This table gives calculated values of the density, volume per atom, formation energy and maximum zone-centre phonon frequency without LO shift for 7 crystals that contain carbon, with every calculation done in SIESTA 5.4.2 at the vdW-DF-C09 level.

```
crystal  structure  density (g/cm³)  volume per atom (Å³)  formation energy (eV/atom)  max. phonon at Γ, no LO shift (cm⁻¹)
GePb3C2       Imm2             8.60                 23.12                       1.177                                466.59
Si2CO6          C2             3.05                  9.93                      −2.202                               1135.06
Ni2CN       P4/mmm             7.18                  8.29                       0.599                                266.46
V2CN        P4/mmm             6.10                  8.71                      −1.049                                619.70
VWC2          Pmm2            10.97                  9.79                      −0.216                                649.00
Sn5C3        P-43m             6.32                 20.68                       0.962                                471.28
Ge3C          P3m1             5.43                 17.58                       0.598                                602.35
```

At 1135.06 cm⁻¹, the maximum zone-centre phonon frequency without LO shift of Si2CO6 is the highest in the table, whereas Ni2CN has the lowest maximum zone-centre phonon frequency without LO shift, with 266.46 cm⁻¹. In most cases, the crystals with a higher formation energy are the ones whose maximum zone-centre phonon frequency without LO shift is lower, so the two properties tend to change in opposite directions. An example that breaks the trend is GePb3C2, whose formation energy of 1.177 eV/atom is higher than the 0.599 eV/atom of Ni2CN, but whose maximum zone-centre phonon frequency without LO shift of 466.59 cm⁻¹ is higher than the 266.46 cm⁻¹ of Ni2CN.